## Crystals of space group I4/m: effective electron mass, mean nearest-neighbour distance, lattice parameter c and minimum direct gap

For 8 crystals of space group I4/m, the effective electron mass, mean nearest-neighbour distance, lattice parameter c and minimum direct gap were calculated with LDA, using the unnamed code, and the results are collected in the table.

```
crystal    electron mass (mₑ)  mean nearest-neighbour distance (Å)  c (Å)  minimum direct gap (eV)
Sr2HfSnO6               0.390                                2.143   8.16                      4.5
Sr2ZrHfO6               0.674                                2.155   8.24                      3.9
Sr2HfPbO6               0.403                                2.155   8.33                      2.7
Sc2ZnSiO6               1.332                                1.835   7.13                      2.2
TaPb2BiO6               0.377                                2.127   8.53                      1.7
TaSn2BiO6               0.355                                2.113   8.47                      1.7
ZnIn2SiO6               0.305                                1.852   7.07                      1.1
MgIn2SiO6               0.238                                1.859   7.14                      0.9
```

The minimum direct gap and the mean nearest-neighbour distance move mostly in the same direction: a larger minimum direct gap usually goes with a larger mean nearest-neighbour distance. The tendency does not hold for Sc2ZnSiO6 compared with MgIn2SiO6. With 2.2 eV its minimum direct gap is larger than the 0.9 eV of MgIn2SiO6, while its mean nearest-neighbour distance of 1.835 Å is smaller than 1.859 Å.

Whether each of these crystals can actually be made is not something these calculations answer. Some of them exist only on paper.